Table of density and mean nearest-neighbour distance: crystals of space group P4/mmm

The table lists the density and mean nearest-neighbour distance of 12 crystals of space group P4/mmm, calculated with r2SCAN in GPAW. The column of mean atomic mass is taken from the formula alone.

```
crystal    density (g/cm³)  mean nearest-neighbour distance (Å)  mean atomic mass (u)
SnPb3Se4               7.6                               3.0475                132.02
MgPbS2                 5.4                               2.8333                 73.91
ZrTaGe2                9.1                               2.6603                104.36
InAg                   9.1                               3.0570                111.34
Tl2IBr                 6.3                               3.4392                153.89
Ge2TeS                 5.4                               2.8545                 76.23
K3Bi2SbO9              6.4                               2.1980                 53.40
NaSbS2                 4.1                               2.6982                 52.22
AlIn                   5.6                               3.0654                 70.90
InAu2Bi3              12.2                               3.1775                189.28
BaPd2P2                6.5                               2.6251                 82.42
Ba2ZrTiO6              6.1                               2.1849                 50.97
```

The density is highest for InAu2Bi3, at 12.2 g/cm³, and lowest for NaSbS2, at 4.1 g/cm³. Crystals with a higher mean atomic mass mostly have a higher density as well.

Compare Tl2IBr and ZrTaGe2: the mean atomic mass is 153.89 u against 104.36 u, so higher for Tl2IBr, but the density of Tl2IBr, 6.3 g/cm³, is lower than the 9.1 g/cm³ of ZrTaGe2. Tl2IBr is less dense than ZrTaGe2 although its atoms are heavier, because they take up more room: 40.768 Å³ per atom against 19.008 Å³. Mean density: 5.0 g/cm³ for the 3 crystals that contain sulfur, 7.7 g/cm³ for the rest.